We calculated the densities of states near the Fermi level of 8 crystals that contain indium. The calculations used PBE and were run in CP2K. These calculations start from structures relaxed with a different method, PBEsol. The calculations do not give the mean atomic mass. It is derived from the formula of each crystal.

```
crystal     structure  mean atomic mass (u)  DOS within 0.2 eV of the Fermi level (states/eV per atom)
In2Ni3Cu        P-6m2                  78.2                                                       0.49
InNiCu           P3m1                  79.0                                                       0.47
In2Ni3Pd        P-6m2                  85.4                                                       0.85
In2WB2           Imm2                  87.0                                                       0.33
ScIn3      Cu3Au type                  97.4                                                       0.49
BaInAs         I4_1md                 109.0                                                       0.35
Cs2InAuI6      P4/mmm                 133.9                                                       0.13
InPb4Te5       I4/mmm                 158.2                                                       0.16
```

The highest density of states near the Fermi level belongs to In2Ni3Pd, at 0.85 states/eV per atom. The lowest belongs to Cs2InAuI6, at 0.13 states/eV per atom. In general, a higher mean atomic mass goes with a lower density of states near the Fermi level. An exception to the trend: In2Ni3Pd has a higher mean atomic mass than In2Ni3Cu (85.4 u against 78.2 u), but a higher density of states near the Fermi level (0.85 states/eV per atom against 0.49 states/eV per atom). The 3 crystals that contain nickel have a mean density of states near the Fermi level of 0.60 states/eV per atom. The others have a mean of 0.29 states/eV per atom.